### Computed elastic constant C11, birefringence and transverse speed of sound of selected crystals of three elements

Listed here are 16 crystals of three elements with their elastic constant C11, birefringence and transverse speed of sound. The values were calculated with PBEsol, using the unnamed code.

| crystal | C11 (GPa) | birefringence, extraordinary less ordinary index | transverse speed of sound (km/s) |
|---|---|---|---|
| MgZnO2 (P3m1) | 198.1 | -0.032 | 3.167 |
| Al4GaN5 (I-4) | 321.9 | -0.002 | 5.476 |
| Sr4CaO5 (I4/m) | 185.7 | -0.001 | 3.585 |
| ThPtSn (half-Heusler) | 200.7 | 0.000 | 1.962 |
| Al4Sb3As (P-43m) | 86.1 | 0.000 | 2.742 |
| CaSiF6 (Fm-3m) | 171.7 | 0.000 | 3.363 |
| ZnBe3Se4 (P-43m) | 117.8 | 0.000 | 3.101 |
| AlPO4 (I-4) | 64.5 | 0.004 | 3.159 |
| MgSiO3 (R3c) | 471.1 | 0.006 | 6.108 |
| ScAl5N6 (P3m1) | 335.8 | 0.006 | 5.136 |
| Mg3Te2Se (I-4m2) | 60.6 | 0.009 | 1.843 |
| ThCs2F6 (P-62m) | 65.2 | 0.027 | 1.705 |
| Al4InN5 (R-3m) | 514.0 | 0.055 | 5.779 |
| Si7GeC8 (P3m1) | 484.1 | 0.062 | 7.082 |
| Zr3Si3N8 (P-6) | 159.6 | 0.089 | 2.698 |
| MgGeN2 (I-42d) | 243.9 | 0.089 | 4.225 |

The values give no sign of a systematic link between the elastic constant C11 and the birefringence. The 5 crystals that contain nitrogen have a mean birefringence of 0.047, against 0.007 for the others.